The band gap and volume per atom shown here were calculated for 8 crystals that contain tellurium with GPAW at the r2SCAN level. The mean atomic mass needs no calculation, since it follows from each formula.

\begin{tabular}{lrrrr}
\hline
crystal & structure & band gap (eV) & volume per atom (Å³) & mean atomic mass (u) \\
\hline
HgPbTe2 & P-4m2 & 0.2 & 41.52 & 165.7 \\
Sn4PbTe4S & I4/mmm & 0.0 & 31.16 & 122.5 \\
CdHgTeS & P3m1 & 0.0 & 30.50 & 118.2 \\
SnPb2TeSe2 & I4/mmm & 0.0 & 30.27 & 136.4 \\
HfTe2 & Pa-3 & 0.0 & 29.79 & 144.6 \\
TeSe3 & Im-3m & 0.0 & 24.64 & 91.1 \\
ZrTe & WC type & 0.0 & 24.14 & 109.4 \\
TeO2 & P4\_32\_12 & 3.5 & 14.92 & 53.2 \\
\hline
\end{tabular}

In general, the mean atomic mass increases with the volume per atom, though not in every case. The trend does not always hold. Sn4PbTe4S has a larger volume per atom than HfTe2 (31.16 Å³ against 29.79 Å³), yet its mean atomic mass is lower: 122.5 u compared with 144.6 u. No crystal in the table exceeds the volume per atom of HgPbTe2, 41.52 Å³, and none falls below that of TeO2, 14.92 Å³. The mean volume per atom is 34.32 Å³ among the 3 crystals that contain lead and 24.80 Å³ among the others.